Calculated transverse speed of sound, elastic constant C12 and longitudinal speed of sound of crystals that contain nickel

For 13 crystals that contain nickel, the transverse speed of sound, elastic constant C12 and longitudinal speed of sound given below were calculated with PBEsol using the unnamed code.

```
crystal          structure  transverse speed of sound (km/s)  C12 (GPa)  longitudinal speed of sound (km/s)
MgNiO3                 R-3                               4.4     136.46                                8.00
Ni2Rh7               P-31m                               3.5     190.29                                6.27
ZrNi4Cu              F-43m                               3.3     146.91                                6.07
ScNi2          cubic Laves                               3.2     124.61                                6.11
MnNiF6                 R-3                               3.1     −12.39                                4.65
Ti5Ni3              P4/mmm                               2.8     105.77                                5.96
NiPd                P4/mmm                               2.8     127.78                                5.43
Ni2Cu7               P-31m                               2.7     137.19                                5.41
Ni5Sn                  R32                               2.7     169.15                                5.53
In2Ni3Sb            P6/mmm                               2.3     118.92                                4.64
InNiSn        half-Heusler                               2.3      61.46                                4.26
NiGe2             fluorite                               2.2     102.33                                4.79
CaNiCl3   cubic perovskite                               2.1      37.88                                4.81
```

The highest elastic constant C12, 190.29 GPa, belongs to Ni2Rh7, the lowest, −12.39 GPa, to MnNiF6. Elastic constant C12 and longitudinal speed of sound tend to rise together, a higher elastic constant C12 mostly going with a higher longitudinal speed of sound. The tendency does not hold for Ni2Cu7 and ScNi2: the elastic constant C12 of Ni2Cu7 is higher (137.19 GPa against 124.61 GPa), while its longitudinal speed of sound is lower (5.41 km/s against 6.11 km/s).